**Worked example with crystals of two elements and their maximum zone-centre phonon frequency without LO shift and density**

In this example we computed the maximum zone-centre phonon frequency without LO shift and density of 7 crystals of two elements. Every calculation used PET-OMAD-S and was run in UPET.

\begin{tabular}{lrr}
\hline
crystal & max. phonon at Γ, no LO shift (cm⁻¹) & density (g/cm³) \\
\hline
CaAl2 (I4/mmm) & 254.38 & 2.389 \\
TaC (P6\_3mc) & 681.94 & 11.641 \\
HgF2 (fluorite) & 230.17 & 9.350 \\
Mg3Sn (Cu3Au type) & 250.07 & 3.654 \\
VSe (WC type) & 305.56 & 7.272 \\
Sc2Si (P6\_3/mmc) & 321.46 & 3.566 \\
AlIn3 (P4/mmm) & 196.31 & 6.581 \\
\hline
\end{tabular}

The highest maximum zone-centre phonon frequency without LO shift in the table belonged to TaC, with 681.94 cm⁻¹, and the lowest to AlIn3, with 196.31 cm⁻¹. We also compared the maximum zone-centre phonon frequency without LO shift with the density, but in this table the two showed no clear relation.